# Calculated values of Drude plasma energy, product of resistivity and mean free path and formation energy across crystals of two elements

Using VASP at the PBEsol level, we calculated the Drude plasma energy, product of resistivity and mean free path and formation energy of 8 crystals of two elements. The results are tabulated below.

| crystal | structure | Drude plasma energy (eV) | resistivity × mean free path (×10⁻¹⁶ Ω m²) | formation energy (eV/atom) |
|---|---|---|---|---|
| Zr2Si | I4/mcm | 3.511 | 19.2 | −0.845 |
| TiPd2 | I4/mmm | 4.473 | 11.2 | −0.634 |
| SrPd5 | P6/mmm | 4.726 | 9.8 | −0.336 |
| La4O | Pm-3m | 5.029 | 10.3 | −1.187 |
| Cu3Pd | Cu3Au type | 7.006 | 8.0 | −0.096 |
| In3Au2 | P-3m1 | 7.390 | 10.9 | −0.175 |
| MgCu2 | cubic Laves | 7.597 | 8.0 | −0.136 |
| Zn3Cd | Imm2 | 8.769 | 9.8 | 0.081 |

- The highest formation energy in the table belongs to Zn3Cd, at 0.081 eV/atom, and the lowest to La4O, at −1.187 eV/atom.
- On the whole, the Drude plasma energy tends to rise with the formation energy.
- The tendency does not hold for TiPd2 and La4O. The formation energy is −0.634 eV/atom for TiPd2 and −1.187 eV/atom for La4O, while the Drude plasma energy is 4.473 eV and 5.029 eV respectively, so the Drude plasma energy of TiPd2 is lower.